# Defect formation energy and maximum shift of a host atom of hydrogen interstitials

For each of 11 hydrogen interstitials, the table gives the defect formation energy and maximum shift of a host atom as calculated with PBE+D3(BJ) in VASP 6.6.1.

| crystal | crystal structure | defect | defect formation energy (eV) | max. shift of a host atom (Å) |
|---|---|---|---|---|
| MoAs2 | I4/mmm | H interstitial, cell of 28 atoms | 2.433 | 0.06 |
| W2SeS3 | P3m1 | H interstitial, cell of 25 atoms | 1.322 | 0.09 |
| Bi2Sb2Te3Se3 | R3m | H interstitial, cell of 31 atoms | 1.203 | 0.23 |
| ScSb3Te2Se4 | R3m | H interstitial, cell of 31 atoms | 1.061 | 0.20 |
| Mo2Se3S | P3m1 | H interstitial, cell of 25 atoms | 0.950 | 0.06 |
| ZrHfTe2Se2 | P3m1 | H interstitial, cell of 25 atoms | 0.645 | 0.22 |
| HfSnSe4 | P-3m1 | H interstitial, cell of 25 atoms | 0.621 | 0.36 |
| ZrHfSe2S2 | P-3m1 | H interstitial, cell of 25 atoms | 0.615 | 0.10 |
| TiSnSe4 | P-3m1 | H interstitial, cell of 25 atoms | 0.416 | 0.16 |
| TiBrN | Pmmn | H interstitial, cell of 25 atoms | 0.284 | 0.20 |
| VWS4 | P-6m2 | H interstitial, cell of 25 atoms | −0.052 | 0.05 |

The defect formation energy of the H interstitial in MoAs2 is the highest in the table, at 2.433 eV, and that of the H interstitial in VWS4 the lowest, at −0.052 eV. The data show no evident relation between the defect formation energy and the maximum shift of a host atom. The H interstitial in HfSnSe4 (0.621 eV) and the H interstitial in ZrHfSe2S2 (0.615 eV) differ little in defect formation energy. Their maximum shift of a host atom, however, is 0.36 Å and 0.10 Å respectively. The pure elements serve as the reservoir for exchanged atoms, and all defects are neutral.